**Computed density, minimum optical phonon frequency, lattice parameter a and maximum zone-centre phonon frequency without LO shift, crystals of space group I-4m2 that contain selenium**

For 8 crystals of space group I-4m2 that contain selenium, density, minimum optical phonon frequency, lattice parameter a and maximum zone-centre phonon frequency without LO shift were calculated with PET-OMAD-S+D3(BJ), using UPET 0.3.1. The results are collected below.

```
crystal    density (g/cm³)  min. optical phonon at Γ (cm⁻¹)  a (Å)  max. phonon at Γ, no LO shift (cm⁻¹)
Zn2BeSeS2             4.38                               68  3.676                                 559.0
MgZn2SeS2             3.99                               69  3.882                                 376.1
RbMg2AsSe             3.12                               23  4.605                                 328.5
Mg5Te3Se2             3.77                               33  4.367                                 303.8
RbZn2AsSe             4.57                              -32  4.423                                 245.5
Zn5Te3Se2             5.81                               41  4.129                                 227.8
Cd5Te3Se2             5.99                               26  4.424                                 187.3
SnBiSbSe4             6.84                              -99  5.739                                 160.4
```

For most crystals, the higher the density, the lower the maximum zone-centre phonon frequency without LO shift. The trend does not always hold. Zn2BeSeS2 has a higher density than RbMg2AsSe (4.38 g/cm³ against 3.12 g/cm³), yet its maximum zone-centre phonon frequency without LO shift is higher: 559.0 cm⁻¹ compared with 328.5 cm⁻¹. No crystal in the table exceeds the density of SnBiSbSe4, 6.84 g/cm³, and none falls below that of RbMg2AsSe, 3.12 g/cm³. Where the table shows a negative phonon frequency, the mode is imaginary and the structure is not stable in this form.